Table of elastic constant C44 and Debye temperature for crystals that contain titanium

Calculations with MACE-MPA-0 in MACE gave the elastic constant C44 and Debye temperature shown below for 11 crystals that contain titanium.

<table>
<tr><th>crystal</th><th>structure</th><th>C44 (GPa)</th><th>elastic Debye temperature (K)</th></tr>
<tr><td>Mg2HfTiO6</td><td>R3</td><td>68</td><td>561.14</td></tr>
<tr><td>TiSiC2</td><td>R3m</td><td>57</td><td>602.69</td></tr>
<tr><td>TiTaNb2</td><td>P4mm</td><td>7</td><td>146.25</td></tr>
<tr><td>KCeTiO4</td><td>P4/nmm</td><td>36</td><td>410.76</td></tr>
<tr><td>TiSiO4</td><td>I4_1md</td><td>156</td><td>914.98</td></tr>
<tr><td>TiSiO4</td><td>I-4m2</td><td>101</td><td>740.61</td></tr>
<tr><td>NaTiTa2O6</td><td>Fm-3m</td><td>32</td><td>433.72</td></tr>
<tr><td>TiAl3Co3Mo</td><td>R-3m</td><td>49</td><td>435.11</td></tr>
<tr><td>Ba2TiTe4</td><td>I4/mmm</td><td>13</td><td>169.95</td></tr>
<tr><td>YTiAl2O6</td><td>R3</td><td>84</td><td>648.13</td></tr>
<tr><td>Ti2CrCN2</td><td>P3m1</td><td>167</td><td>833.81</td></tr>
</table>

Sorting by Debye temperature shows a tendency: a higher Debye temperature is usually paired with a higher elastic constant C44. Compare TiSiC2 and Mg2HfTiO6. The Debye temperature is 602.69 K for TiSiC2 and 561.14 K for Mg2HfTiO6, and the elastic constant C44 is 57 GPa for TiSiC2 and 68 GPa for Mg2HfTiO6. The crystal with the higher Debye temperature thus has the lower elastic constant C44, against the tendency. TiSiO4 (I4_1md) has the highest Debye temperature in the table, 914.98 K, and TiTaNb2 the lowest, 146.25 K. For the 3 crystals that contain silicon, the mean Debye temperature is 752.76 K, compared with 454.86 K for the others.